For 15 crystals that contain zirconium, I calculated the shear modulus, formation energy and Debye temperature with PET-OMat-S in UPET, and the results are in the table below.

```
crystal        structure  shear modulus (GPa)  formation energy (eV/atom)  elastic Debye temperature (K)
Ba2Mg3Zr2Co2        P2/m                19.95                      0.1050                         232.21
ZrHf             WC type                48.05                      0.0035                         259.20
ZrTiAl6           P4/nmm                74.25                     −0.4295                         572.86
Zr3TaSi8            C222                96.53                     −0.5234                         529.79
ZrWN                P3m1                89.37                     −0.6725                         387.14
Zr2TiPtSi4            Pm                52.32                     −0.6797                         364.16
ZrTi6PtSi8            Pm                65.27                     −0.6910                         465.01
ZrHf4Ti2IrSi8         Pm                75.51                     −0.7148                         392.53
ZrPdRuSi2          I-4m2                83.78                     −0.7674                         443.47
ZrVN2               P3m1               117.90                     −1.3572                         634.40
ZrHfCN                Pm               160.66                     −1.4445                         573.07
ZrHf2CN2           P-3m1               149.96                     −1.5827                         527.28
Zr5CN4              I4/m               141.60                     −1.6660                         640.59
Zr2HfTiN4         P4/mmm               133.55                     −1.7706                         585.43
ScZrN2              Pmmn               151.55                     −1.9335                         740.76
```

The highest Debye temperature belongs to ScZrN2 (740.76 K), while Ba2Mg3Zr2Co2 has the lowest (232.21 K). Broadly speaking, a crystal with a higher Debye temperature also has a higher shear modulus, but the pattern is not strict. ZrTiAl6 and ZrWN go the other way. The Debye temperature is 572.86 K for ZrTiAl6 and 387.14 K for ZrWN, so higher for ZrTiAl6, but the shear modulus of ZrTiAl6 is lower, 74.25 GPa against 89.37 GPa.